## A comparison of work function and density of states near the Fermi level across films with (10-10) faces

Listed below are 14 films with (10-10) faces, each with its work function and density of states near the Fermi level, all calculated with LDA as implemented in VASP. The crystal structures had been relaxed beforehand with PBEsol.

```
crystal           crystal structure                     film  work function (eV)  DOS within 0.2 eV of the Fermi level (states/eV per atom)
MnSe(10-10)               NiAs type                    6.5 Å                 5.0                                                        0.8
Nb2C(10-10)               CdI2 type                    8.1 Å                 3.6                                                        0.9
Zr3CN2(10-10)                 P-3m1                   11.3 Å                 3.8                                                        0.3
PdRu(10-10)                       –   9 Å, Ru at the surface                 5.6                                                        1.9
La(10-10)                       hcp                    6.3 Å                 3.2                                                        2.1
FePd(10-10)               NiAs type                    9.3 Å                 5.2                                                        0.9
PdPt2Sn6(10-10)               P-3m1                   15.7 Å                 4.6                                                        0.5
CaNi2Si(10-10)             P6_3/mmc                   10.3 Å                 3.9                                                        0.6
Ni3Te2S(10-10)                    –   10 Å, S at the surface                 5.6                                                        0.7
TaNbN2(10-10)                     –   10 Å, N at the surface                 4.5                                                        0.4
Cu(10-10)                       hcp                   13.1 Å                 5.0                                                        0.4
Ta2Nb2PN3(10-10)                  –   10 Å, P at the surface                 5.2                                                        0.5
Ta2NbC3(10-10)                P-3m1                   10.9 Å                 4.5                                                        0.4
NiTe(10-10)                       –  10 Å, Te at the surface                 4.9                                                        0.6
```

- La(10-10) stands at the upper end of the range, with a density of states near the Fermi level of 2.1 states/eV per atom, and Zr3CN2(10-10) at the lower end, with 0.3 states/eV per atom.
- No clear relation between the density of states near the Fermi level and the work function is evident in this table.
- Of the crystals in the table, 3 contain nitrogen. Their mean density of states near the Fermi level is 0.4 states/eV per atom, while that of the remaining crystals is 0.9 states/eV per atom.